**Results of a calculation of mean nearest-neighbour distance, density of states near the Fermi level and surface energy for films with (001) faces that contain silver**

The following table gives calculated values of mean nearest-neighbour distance, density of states near the Fermi level and surface energy for 7 films with (001) faces that contain silver. The calculations were carried out in VASP 6.6.1 at the r2SCAN level.

| crystal | crystal structure | film | mean nearest-neighbour distance (Å) | DOS within 0.2 eV of the Fermi level (states/eV per atom) | surface energy (J/m²) |
|---|---|---|---|---|---|
| CuAg(001) | P2_1/m | 6.0 Å | 2.53 | 0.260 | 1.230 |
| CuAgSn(001) | I4/mmm | 18.9 Å | 2.71 | 0.301 | 0.515 |
| Cu6Ag(001) | C2/m | 5.7 Å | 2.49 | 0.305 | 1.911 |
| CaAg(001) | Cmcm | 4.6 Å | 2.92 | 0.353 | 0.720 |
| AgW2(001) | Fmmm | 20.8 Å | 2.71 | 0.720 | 4.060 |
| Ag2Pt3(001) | C2/m | 4.5 Å | 2.71 | 0.827 | 1.378 |
| TaAg(001) | P4/nmm | 18.1 Å | 2.80 | 0.949 | 4.096 |

- Crystals with a higher density of states near the Fermi level tend to have a higher surface energy as well, although the trend is not strict.
- An exception to the trend appears when CuAgSn(001) is compared with CuAg(001). The density of states near the Fermi level of CuAgSn(001), 0.301 states/eV per atom, is higher than that of CuAg(001), 0.260 states/eV per atom, and still its surface energy is lower, 0.515 J/m² against 1.230 J/m².
- For the 3 crystals that contain copper, the mean surface energy is 1.219 J/m², and for all other crystals in the table it is 2.563 J/m².
- The calculated surface energy reaches its largest value for TaAg(001), namely 4.096 J/m², and its smallest for CuAgSn(001), namely 0.515 J/m².